## Volume per atom, density and net spin moment per atom in a set of crystals of space group R32 that contain oxygen

For 10 crystals of space group R32 that contain oxygen, I computed the volume per atom, density and net spin moment per atom with VASP 6.6.1 at the PBE level, and the results are collected in the following table. I obtained the mean atomic mass from the formula, not from the calculations.

| crystal | volume per atom (Å³) | density (g/cm³) | net moment per atom (μB) | mean atomic mass (u) |
|---|---|---|---|---|
| BaHfFe2O6 | 11.888 | 7.313 | 0.72 | 52 |
| ScFeO3 | 11.279 | 4.381 | 1.00 | 30 |
| TiFeO3 | 10.521 | 4.789 | 0.80 | 30 |
| GdYAl2O6 | 10.466 | 6.285 | 0.70 | 40 |
| GaFeO3 | 10.360 | 5.564 | 1.00 | 35 |
| LiTiC2O6 | 10.175 | 2.853 | 0.10 | 17 |
| LiCrC2O6 | 10.079 | 2.948 | 0.30 | 18 |
| GdGa3B4O12 | 10.024 | 4.984 | 0.35 | 30 |
| VCrO3 | 9.870 | 5.079 | 0.00 | 30 |
| CrCoO3 | 9.217 | 5.726 | 0.00 | 32 |

BaHfFe2O6 has the highest density in the table, at 7.313 g/cm³, while LiTiC2O6 has the lowest, at 2.853 g/cm³. The table shows a general trend of higher densities in crystals with higher mean atomic masses. GaFeO3 does not fit this tendency: its mean atomic mass is higher than that of CrCoO3 (35 u against 32 u), yet its density is lower (5.564 g/cm³ against 5.726 g/cm³).